## Crystals that contain copper compared by formation energy and elastic constant C44

Below are the formation energy and elastic constant C44 of 20 crystals that contain copper, all calculated in GPAW at the PBEsol level.

```
crystal           structure  formation energy (eV/atom)  C44 (GPa)
CuAgCl2               P-4m2                      −0.407       3.32
AlCuAg         half-Heusler                       0.098       7.32
CuAgBi2O4             P-6m2                      −0.771       7.47
CuAgI2                 P3m1                      −0.296       8.15
CuAgSn               I4/mmm                       0.011       9.50
Li2CuBr3              P-3m1                      −1.171      13.30
K2CuAsCl6             Fm-3m                      −1.207      14.74
NbCu3S4               P-43m                      −0.633      19.81
CuSe              rock salt                      −0.090      22.17
InCd2CuS4             I-42m                      −0.575      31.19
Ga5CuS8               P-42m                      −0.665      36.64
MgCuSn         half-Heusler                      −0.211      40.21
GaCuSe2               I-42d                      −0.462      40.93
SrCuH3     cubic perovskite                      −0.377      55.68
Ti2CuRu              P4/mmm                      −0.387      70.72
CuAg              CsCl type                       0.105      81.08
LuCoCuP2              I-4m2                      −0.839      95.69
TiAlCuPt              F-43m                      −0.712      99.74
CoCu3            Cu3Au type                       0.189     100.47
Cu2RuMo              P4/mmm                       0.283     133.22
```

At the extremes of elastic constant C44 stand Cu2RuMo with 133.22 GPa and CuAgCl2 with 3.32 GPa. These data show no clear trend of formation energy with elastic constant C44. Mean elastic constant C44: 19.47 GPa for the 6 crystals that contain silver, 55.32 GPa for the rest. TiAlCuPt and CoCu3 have nearly the same elastic constant C44 (99.74 GPa, 100.47 GPa) but clearly different formation energies (−0.712 eV/atom, 0.189 eV/atom).